### Mean nearest-neighbour distances for a set of crystals of space group R-3c: calculated values

For 11 crystals of space group R-3c, the mean nearest-neighbour distances were calculated with SevenNet-0+D3(BJ) using SevenNet 0.13.0. The results are collected in the following table. The column for mean atomic mass is computed from the formula of each crystal and is independent of the method used.

| crystal | mean atomic mass (u) | mean nearest-neighbour distance (Å) |
|---|---|---|
| LuYO3 | 62.37 | 2.18 |
| LiBiO3 | 52.78 | 1.95 |
| LuScO3 | 53.58 | 2.02 |
| Ga2O3 | 37.49 | 1.94 |
| LaAlO3 | 42.78 | 2.02 |
| In2O3 | 55.53 | 2.15 |
| NaSr3BiO6 | 53.71 | 2.26 |
| LiTaO3 | 47.18 | 1.97 |
| LiNbO3 | 29.57 | 1.97 |
| CdCO3 | 34.48 | 1.50 |
| Al2O3 | 20.39 | 1.86 |

As a rule, the crystals whose mean nearest-neighbour distance is larger are also those whose mean atomic mass is higher. The tendency is not without exceptions. One departure from the trend concerns LaAlO3 and LiBiO3. With a mean nearest-neighbour distance of 2.02 Å, LaAlO3 lies above LiBiO3 at 1.95 Å, but its mean atomic mass, 42.78 u, is lower than that of LiBiO3, 52.78 u. Along the series Al2O3 1.86 Å, Ga2O3 1.94 Å, In2O3 2.15 Å, in which a single element is exchanged for the one below it in its group, the mean nearest-neighbour distance becomes larger at each step.